For 18 crystals that contain strontium, the mean nearest-neighbour distance, maximum zone-centre phonon frequency without LO shift and density given below were calculated with MACE-MPA-0 using MACE 0.3.16. Only the mean atomic mass is taken from the formula. The other values are calculated.

| crystal | structure | mean nearest-neighbour distance (Å) | max. phonon at Γ, no LO shift (cm⁻¹) | density (g/cm³) | mean atomic mass (u) |
|---|---|---|---|---|---|
| K2SrSnCl6 | P4/mmm | 3.03 | 262.91 | 2.31 | 50 |
| Sr2Hg2TeC | P-6 | 2.93 | 274.18 | 7.33 | 119 |
| SrLi3AuSb2 | R3m | 2.84 | 368.03 | 5.81 | 78 |
| SrTiSnPbSe6 | F-43m | 2.76 | 224.36 | 5.66 | 94 |
| SrLi2TaNbSe7 | Cmmm | 2.61 | 320.84 | 5.53 | 77 |
| SrMnS3 | P6_3mc | 2.53 | 315.74 | 3.81 | 48 |
| Sr2Mg3As2O2 | I4/mmm | 2.46 | 496.09 | 4.27 | 48 |
| SrHfNi4Si4 | C2/m | 2.42 | 375.74 | 6.79 | 61 |
| Sr3ZnO4 | Cmmm | 2.39 | 468.56 | 5.06 | 49 |
| Sr2NbPbO6 | Fm-3m | 2.24 | 691.21 | 6.02 | 57 |
| Sr2NbAgO6 | Fm-3m | 2.19 | 745.68 | 5.54 | 47 |
| BaSrRu2O6 | Fm-3m | 2.18 | 609.42 | 6.67 | 52 |
| SrMgO2 | Cmcm | 2.14 | 635.74 | 4.16 | 36 |
| SrEuTi2O6 | P4/mmm | 2.13 | 657.24 | 5.84 | 43 |
| BaSrVSnO6 | P3m1 | 2.13 | 632.89 | 5.22 | 49 |
| SrZrHfSnO6 | R3m | 2.13 | 780.87 | 6.38 | 57 |
| Sr2ScNbO6 | Pmm2 | 2.12 | 760.65 | 4.87 | 41 |
| Sr2FeH6 | Fm-3m | 1.84 | 1701.61 | 3.86 | 26 |

Comparing any two crystals, the one with the higher maximum zone-centre phonon frequency without LO shift usually has the smaller mean nearest-neighbour distance. For Sr2NbAgO6 and BaSrVSnO6, the maximum zone-centre phonon frequency without LO shift is 745.68 cm⁻¹ and 632.89 cm⁻¹, and the mean nearest-neighbour distance is 2.19 Å and 2.13 Å. Here the crystal with the higher maximum zone-centre phonon frequency without LO shift has the larger mean nearest-neighbour distance, against the tendency.